Calculations with rev-vdW-DF2 in VASP 6.6.1 gave the density of states near the Fermi level, mean nearest-neighbour distance and formation energy listed here for 12 crystals that contain aluminium. Mean atomic masses come from the formulas, not from the calculations.

| crystal | DOS within 0.2 eV of the Fermi level (states/eV per atom) | mean nearest-neighbour distance (Å) | mean atomic mass (u) | formation energy (eV/atom) |
|---|---|---|---|---|
| TiAlSb2O6 (Pmm2) | 0.20 | 1.92 | 41.4 | -2.212 |
| Al3NiCuPt (P4mm) | 0.30 | 2.56 | 66.4 | -0.604 |
| LaAl3Cu (I4mm) | 0.29 | 2.60 | 56.7 | -0.504 |
| Al4Ni3Ag (P4/mmm) | 0.33 | 2.51 | 49.0 | -0.486 |
| AlB4SbN4 (Cm) | 0.14 | 1.55 | 24.8 | -0.468 |
| AlAgSb2Se5 (P3m1) | 0.17 | 2.74 | 85.9 | -0.349 |
| Al4CuPt (P4/mmm) | 0.35 | 2.53 | 61.1 | -0.343 |
| TaAl3 (I4/mmm) | 0.16 | 2.72 | 65.5 | -0.319 |
| AlGa3Sb2P2 (Cm) | 0.32 | 2.45 | 67.7 | -0.014 |
| AlBP2 (P3m1) | 0.29 | 2.16 | 24.9 | -0.005 |
| AlBSbN (Pmm2) | 0.24 | 1.77 | 43.4 | 0.021 |
| AlBAs2 (Cmm2) | 0.09 | 2.07 | 46.9 | 0.400 |

No clear connection between the mean nearest-neighbour distance and the formation energy appears in these data.